Calculated band gap and effective hole mass of crystals of four elements

I calculated the band gap and effective hole mass of 6 crystals of four elements with PW91 in VASP 6.6.1 and list the results in the table below. For the crystal structures, I relied on a prior relaxation performed with PBEsol. The mean atomic mass is taken from the formula of each crystal and does not come from the computations.

| crystal | structure | mean atomic mass (u) | band gap (eV) | hole mass (mₑ) |
|---|---|---|---|---|
| Pb8Te4SeS3 | R-3m | 146.4 | 0.458 | 0.109 |
| ZrSi3Ge2N8 | Pm | 30.9 | 2.495 | 1.319 |
| Hf3SnPb2O9 | P4/mmm | 80.8 | 2.180 | 0.467 |
| Ti3SnPb2O9 | P4/mmm | 54.7 | 1.270 | 0.434 |
| Cs2Pb2BrCl5 | Cmmm | 93.7 | 1.982 | 0.205 |
| Si9GePb2C12 | P3m1 | 36.8 | 1.853 | 0.663 |

As a rule, though not without exceptions, the crystals with a larger band gap are also those whose effective hole mass is larger. An exception is found for Hf3SnPb2O9 and Si9GePb2C12: the band gap of Hf3SnPb2O9 is larger (2.180 eV against 1.853 eV), yet its effective hole mass is smaller (0.467 mₑ against 0.663 mₑ).